## Calculated volume per atom and effective hole mass, crystals of three elements

Runs in VASP 6.6.1 with LDA gave the volume per atom and effective hole mass of the 16 crystals of three elements listed in the table.

\begin{tabular}{lrrr}
\hline
crystal & structure & volume per atom (Å³) & hole mass (mₑ) \\
\hline
YAlN2 & I4\_1/amd & 11.479 & 0.45 \\
Ba2Bi2Se5 & P-3m1 & 30.351 & 0.43 \\
MgSiN2 & Pna2\_1 & 10.441 & 1.39 \\
Y2CdS4 & spinel & 24.040 & 0.46 \\
Si4SnC5 & R3m & 11.245 & 0.60 \\
Zr2SN2 & P6\_3/mmc & 13.993 & 0.45 \\
Y2InN3 & P-3m1 & 13.420 & 0.44 \\
Cd6TeSe5 & R3 & 28.234 & 0.14 \\
Ga2TeSe & P-3m1 & 26.163 & 0.12 \\
GdGaO3 & R3c & 10.864 & 1.90 \\
YScN2 & P3m1 & 14.787 & 0.43 \\
Ga5As3P2 & I-4m2 & 21.067 & 0.13 \\
Si3GeO8 & C2 & 13.876 & 2.34 \\
ZrTi3O8 & Cmmm & 10.688 & 2.40 \\
CsCdCl3 & cubic perovskite & 26.959 & 0.52 \\
Si7Ge8Sn & F-43m & 21.641 & 0.14 \\
\hline
\end{tabular}

A larger volume per atom tended to go with a smaller effective hole mass in this table. CsCdCl3 and YScN2 were one exception. Although CsCdCl3 had the larger volume per atom (26.959 Å³, against 14.787 Å³ for YScN2), its effective hole mass of 0.52 mₑ was larger than the 0.43 mₑ of YScN2. ZrTi3O8 came out with the largest effective hole mass (2.40 mₑ), while Ga2TeSe had the smallest effective hole mass (0.12 mₑ).